**Calculated volume per atom, formation energy, effective electron mass and density across crystals of space group P-3m1**

Here we compare 12 crystals of space group P-3m1 by their volume per atom, formation energy, effective electron mass and density. Every value comes from a rev-vdW-DF2 calculation in CP2K.

\begin{tabular}{lrrrr}
\hline
crystal & volume per atom (Å³) & formation energy (eV/atom) & electron mass (mₑ) & density (g/cm³) \\
\hline
Ag2PtF6 & 13.263 & -1.257 & 1.2 & 7.301 \\
Cs2PtF6 & 18.970 & -2.254 & 3.5 & 5.591 \\
PtSnS4 & 20.856 & -0.452 & 0.4 & 5.866 \\
ZrHf2S6 & 21.684 & -1.807 & 0.6 & 5.450 \\
HfSnS4 & 22.628 & -1.098 & 0.5 & 5.204 \\
ZrSn2S6 & 22.941 & -0.908 & 0.6 & 4.190 \\
Hf2Se3S & 24.504 & -1.491 & 0.4 & 7.070 \\
MgPb2SeS2 & 25.010 & -0.871 & 0.3 & 6.438 \\
Ca2Bi2Se5 & 28.335 & -1.145 & 0.2 & 5.815 \\
Pb2Bi2Se5 & 30.051 & -0.490 & 0.1 & 7.535 \\
Sr2Bi2Se5 & 30.354 & -1.148 & 0.2 & 6.006 \\
Ba2Bi2Se5 & 32.766 & -1.113 & 0.2 & 6.124 \\
\hline
\end{tabular}

The table shows an opposing tendency: a larger effective electron mass usually goes with a smaller volume per atom. Compare ZrSn2S6 with PtSnS4. The effective electron mass is larger for ZrSn2S6, 0.6 mₑ against 0.4 mₑ, and still the volume per atom of ZrSn2S6 is larger: 22.941 Å³ against 20.856 Å³. Between Pb2Bi2Se5, at 0.1 mₑ, and Cs2PtF6, at 3.5 mₑ, lie the effective electron masses of all the other crystals.